**Calculated maximum gap near the Fermi level and change in volume per atom of point defects in crystals that contain nitrogen**

The maximum gap near the Fermi level and change in volume per atom of 8 point defects in crystals that contain nitrogen were computed with VASP, using r2SCAN, and are shown in the following table.

| crystal | crystal structure | defect | max. gap near the Fermi level (eV) | change in volume (%) |
|---|---|---|---|---|
| NaCNO | R3m | Mg-doped, cell of 32 atoms | 4.5 | -1.969 |
| Al5GaN6 | Cm | 8.33% O | 3.9 | 1.511 |
| Zn4Si3GeN8 | P-4 | Mg-doped, cell of 32 atoms | 3.5 | 0.380 |
| Si3Ge3N8 | R3 | Ga-doped, cell of 28 atoms | 3.4 | 0.854 |
| PtN2 | Pa-3 | Ir-doped, cell of 24 atoms | 1.1 | 0.282 |
| Sr2ZnN2 | I4/mmm | Y-doped, cell of 25 atoms | 0.8 | -2.598 |
| ScIn3N4 | Pm | 12.5% C | 0.8 | 1.223 |
| InAlN2 | P3m1 | Sn-doped, cell of 36 atoms | 0.5 | 0.469 |

Knowing the change in volume per atom of a crystal in this table tells little about its maximum gap near the Fermi level.